The numbers below are calculated, not measured. They give mean nearest-neighbour distance, minimum optical phonon frequency and maximum zone-centre phonon frequency without LO shift for 12 crystals of space group P3m1 that contain silver, from MACE-MPA-0 runs in MACE.

```
crystal       mean nearest-neighbour distance (Å)  min. optical phonon at Γ (cm⁻¹)  max. phonon at Γ, no LO shift (cm⁻¹)
In2AgAuPd2                                   2.82                             58.0                                   146
CuAgSnBi                                     2.74                             69.2                                   149
InNiAg                                       2.71                             71.5                                   166
InNi2AgSb                                    2.62                             77.9                                   194
InCo3CuAg                                    2.57                             68.1                                   216
TiGa2Ag                                      2.81                             47.2                                   218
CoCuAgIr                                     2.58                             47.4                                   223
Al2Cu2Ag2Au3                                 2.66                             32.1                                   225
Co3Ag2Ru                                     2.54                             39.7                                   243
Al4Ni3Cu3Ag2                                 2.48                             58.4                                   304
Li3Ag3AsP                                    2.62                             45.5                                   364
Li3Ag3SbAs                                   2.67                             31.6                                   375
```

Minimum optical phonon frequency and maximum zone-centre phonon frequency without LO shift tend to go opposite ways. Where the minimum optical phonon frequency is higher, the maximum zone-centre phonon frequency without LO shift is usually lower. Compare InNi2AgSb with In2AgAuPd2. InNi2AgSb has a higher minimum optical phonon frequency (77.9 cm⁻¹ against 58.0 cm⁻¹). Its maximum zone-centre phonon frequency without LO shift, though, is higher: 194 cm⁻¹ against 146 cm⁻¹. In2AgAuPd2 and Al4Ni3Cu3Ag2 are close in minimum optical phonon frequency (58.0 cm⁻¹, 58.4 cm⁻¹) but not in maximum zone-centre phonon frequency without LO shift (146 cm⁻¹, 304 cm⁻¹).